Results for crystals that contain nitrogen: mean nearest-neighbour distance and minimum direct gap

This memo covers 14 crystals that contain nitrogen. For each one the table gives mean nearest-neighbour distance and minimum direct gap, as calculated with LAK in VASP.

| crystal | structure | mean nearest-neighbour distance (Å) | minimum direct gap (eV) |
|---|---|---|---|
| GaAl3N4 | P3m1 | 1.905 | 4.2 |
| BC2N | Pmm2 | 1.555 | 2.5 |
| ScAlN2 | P-6m2 | 2.052 | 2.5 |
| Sc4InN5 | I4/m | 2.232 | 2.0 |
| GaN | R-3m | 1.774 | 1.8 |
| BaBe2N2 | I4/mcm | 1.919 | 1.8 |
| Sc2InN3 | C2/m | 2.268 | 1.8 |
| Sc2AlN3 | C2/m | 2.159 | 1.6 |
| ScInN2 | P4/mmm | 2.303 | 1.6 |
| Al3AsPN | Imm2 | 2.197 | 1.1 |
| AlGaIn2N4 | P3m1 | 2.011 | 1.1 |
| Ca3SbN | Pm-3m | 2.644 | 0.7 |
| YScN2 | P4/mmm | 2.376 | 0.7 |
| ScN | NiAs type | 2.294 | 0.6 |

- Of all the crystals listed, Ca3SbN has the largest mean nearest-neighbour distance (2.644 Å) and BC2N the smallest (1.555 Å).
- In most cases a larger minimum direct gap goes along with a smaller mean nearest-neighbour distance.
- The trend breaks for Sc2InN3 and AlGaIn2N4. With 1.8 eV against 1.1 eV, the minimum direct gap of Sc2InN3 is larger, while its mean nearest-neighbour distance of 2.268 Å is larger than the 2.011 Å of AlGaIn2N4.